The following table holds calculated values. It gives the band gap and effective hole mass for 7 crystals that contain chlorine. The calculations used PBEsol+D3(BJ) in GPAW. The geometries come from an earlier relaxation with PBE, a separate method. Mean atomic mass comes directly from the formula. The calculations do not produce it.

```
crystal              mean atomic mass (u)  band gap (eV)  hole mass (mₑ)
CsPbCl2F (Cmmm)                      86.0            2.2           0.265
Cs2Pb2Cl5F (Amm2)                    87.6            2.3           0.288
Ag2ICl (R-3m)                        94.5            0.5           0.433
Na2Pb2I3Cl3 (P-4m2)                  94.7            1.9           0.637
Na4BrCl3 (I4/mmm)                    34.8            4.5           1.780
KBe2BCl2O3 (R32)                     20.8            5.5           2.071
SrMgCl4 (Cmc2_1)                     42.3            4.6           2.774
```

The effective hole mass ranges from 0.265 mₑ for CsPbCl2F to 2.774 mₑ for SrMgCl4. Crystals with a larger effective hole mass mostly have a larger band gap as well. Compare Ag2ICl with CsPbCl2F. The effective hole mass is larger for Ag2ICl (0.433 mₑ against 0.265 mₑ). The band gap is smaller for Ag2ICl (0.5 eV against 2.2 eV). This runs against the tendency. Likewise, Na2Pb2I3Cl3 has a larger effective hole mass than Cs2Pb2Cl5F, with 0.637 mₑ against 0.288 mₑ. Despite this, the band gap of Na2Pb2I3Cl3 is smaller than that of Cs2Pb2Cl5F, with 1.9 eV against 2.3 eV. Consider the 3 crystals that contain lead. Their effective hole mass has a mean of 0.397 mₑ. The other crystals have a mean effective hole mass of 1.764 mₑ. Measured band gaps are usually larger than those from PBEsol+D3(BJ). A calculated result does not prove that a crystal can be made. Some of these crystals exist only on paper.